### Work function and surface energy computed for a set of films with (11-20) faces

Below are calculated work function and surface energy for 11 films with (11-20) faces. The method throughout is PBE, and the code is CP2K 2026.2.

| crystal | crystal structure | film | work function (eV) | surface energy (J/m²) |
|---|---|---|---|---|
| PtAs2(11-20) | CdI2 type | 7.2 Å | 4.7 | 0.785 |
| Al3NiPt(11-20) | P3m1 | 4.1 Å | 4.8 | 1.550 |
| CrAuS2(11-20) | R-3m | 5.3 Å | 5.1 | 0.690 |
| HfTiC2(11-20) | R-3m | 9.6 Å | 3.5 | 3.570 |
| ZrHfSe4(11-20) | R-3m | 7.5 Å | 4.9 | 0.292 |
| Ti2CN(11-20) | R-3m | 7.6 Å | 3.5 | 3.165 |
| InAuSn(11-20) | P3m1 | 7.5 Å | 4.3 | 0.447 |
| Si3Ge2C(11-20) | P3m1 | 7.3 Å | 4.4 | 0.593 |
| ZnSnAsP(11-20) | R3m | 6.2 Å | 5.2 | 0.570 |
| Nb3VN4(11-20) | P-6m2 | 4.4 Å | 3.7 | 2.759 |
| TaNbP2(11-20) | P-6m2 | 5.0 Å | 4.5 | 2.331 |

Split the table in two: the 3 crystals that contain carbon average 3.8 eV in work function, and the rest average 4.7 eV. Where the surface energy is higher, the work function is usually smaller. An exception to watch for is Al3NiPt(11-20). Its surface energy of 1.550 J/m² is above the 0.447 J/m² of InAuSn(11-20), and still its work function (4.8 eV) is larger than that of InAuSn(11-20) (4.3 eV).